Films with (110) faces and their calculated work function and maximum atomic spin moment

Listed below are the calculated work function and maximum atomic spin moment of 19 films with (110) faces. The calculations were done with PBEsol in VASP 6.6.1. We did not relax the structures again. They had already been relaxed with PBE.

\begin{tabular}{lrrrr}
\hline
crystal & crystal structure & film & work function (eV) & max. spin moment of an atom (μB) \\
\hline
Co(110) & fcc & 20.0 Å & 4.5 & 1.8 \\
CoSi(110) & CsCl type & 5.9 Å & 5.0 & 0.2 \\
CoAu(110) & P4/mmm & 9.8 Å & 5.0 & 1.9 \\
TiNb(110) & – & 9 Å, Ti at the surface & 4.1 & 0.5 \\
ZrCrRu2(110) & P4/mmm & 8.9 Å & 4.3 & 2.4 \\
Ti2V3Fe5(110) & – & 10 Å, Ti at the surface & 4.3 & 0.5 \\
CoNiPt2(110) & Pmmm & 8.7 Å & 5.4 & 2.0 \\
BeCo(110) & CsCl type & 11.0 Å & 5.0 & 0.9 \\
FeCo2Ge(110) & Heusler & 8.1 Å & 4.8 & 2.9 \\
CrAu4(110) & I4/m & 13.8 Å & 5.0 & 3.7 \\
Li2TiAg3(110) & – & 13 Å, Ti at the surface & 4.1 & 0.5 \\
TiVGe4(110) & F222 & 8.6 Å & 4.1 & 1.5 \\
Al5Fe2Ni7(110) & – & 14 Å, Fe at the surface & 4.8 & 3.0 \\
Ni2AuIr(110) & Pmmm & 8.7 Å & 5.4 & 0.5 \\
FeCo(110) & CsCl type & 8.0 Å & 4.9 & 2.9 \\
Fe3Si(110) & Fm-3m & 7.9 Å & 4.9 & 2.6 \\
FeRh(110) & CsCl type & 10.6 Å & 4.9 & 3.2 \\
MnNiSb(110) & half-Heusler & 10.4 Å & 4.6 & 3.8 \\
MnAl2Cu(110) & P4/mmm & 6.0 Å & 4.6 & 3.1 \\
\hline
\end{tabular}

The maximum atomic spin moment ranges from 0.2 μB for CoSi(110) to 3.8 μB for MnNiSb(110). In this table, the work function and the maximum atomic spin moment show no clear relation to each other. The mean maximum atomic spin moment is 0.8 μB for the 4 crystals that contain titanium and 2.3 μB for all other entries.